## Mean nearest-neighbour distance and surface energy computed for films that contain nitrogen

We calculate the mean nearest-neighbour distance and surface energy of 8 films that contain nitrogen with SevenNet-l3i5+D3(BJ) in SevenNet 0.13.0, and the following table reports the results.

| crystal | crystal structure | film | mean nearest-neighbour distance (Å) | surface energy (J/m²) |
|---|---|---|---|---|
| YSc2In3N6(100) | C2/m | 13.9 Å | 2.274 | 1.3 |
| InN(10-10) | wurtzite | 9.2 Å | 2.113 | 1.5 |
| ZnSiN2(11-20) | R3m | 7.6 Å | 1.768 | 1.6 |
| ScAl3N4(010) | Cm | 8.1 Å | 1.871 | 2.1 |
| Ga3AlN4(010) | Cm | 8.0 Å | 1.885 | 2.2 |
| AlGa2N3(11-20) | P3m1 | 6.3 Å | 1.865 | 2.3 |
| WN2(11-20) | P-6m2 | 7.2 Å | 1.589 | 2.9 |
| Si3N4(0001) | P6_3/m | 4.4 Å | 1.669 | 3.1 |

The table shows a general tendency for the mean nearest-neighbour distance to drop as the surface energy grows. Compare Ga3AlN4(010) with ZnSiN2(11-20). The surface energy of Ga3AlN4(010) is higher (2.2 J/m² against 1.6 J/m²), while its mean nearest-neighbour distance is larger (1.885 Å against 1.768 Å). The mean nearest-neighbour distance spans a range from 1.589 Å for WN2(11-20) to 2.274 Å for YSc2In3N6(100).